The table lists electron affinity, ionisation energy and mean nearest-neighbour distance for 11 sheets that contain iodine, all calculated at the PBE+D3(BJ) level with the unnamed code.

```
crystal           form  electron affinity (eV)  ionisation energy (eV)  mean nearest-neighbour distance (Å)
TiCrI6    single layer                    4.71                     4.7                                2.744
CrI3          2 layers                    4.47                     5.6                                2.712
NbI2O     single layer                    4.42                     5.2                                2.344
Y2GeI2        3 layers                    4.38                     4.5                                2.979
CaCdI4        2 layers                    4.09                     6.5                                3.038
MgCdI4        2 layers                    3.94                     6.2                                2.938
BiSbS2I2  single layer                    3.92                     5.6                                2.757
PbI2          2 layers                    3.80                     6.2                                3.242
CaPb3I8   single layer                    3.56                     6.4                                3.181
LaYI2O2   single layer                    2.76                     6.3                                2.647
SrIF          2 layers                    2.21                     6.7                                2.810
```

At 4.71 eV, the electron affinity of TiCrI6 is the largest in the set, while SrIF sits at the bottom with 2.21 eV. In general, the electron affinity falls as the ionisation energy rises, with a few departures. Not every pair fits. CaCdI4 has 6.5 eV for the ionisation energy and PbI2 has 6.2 eV, but the electron affinity of CaCdI4 (4.09 eV) is larger than that of PbI2 (3.80 eV).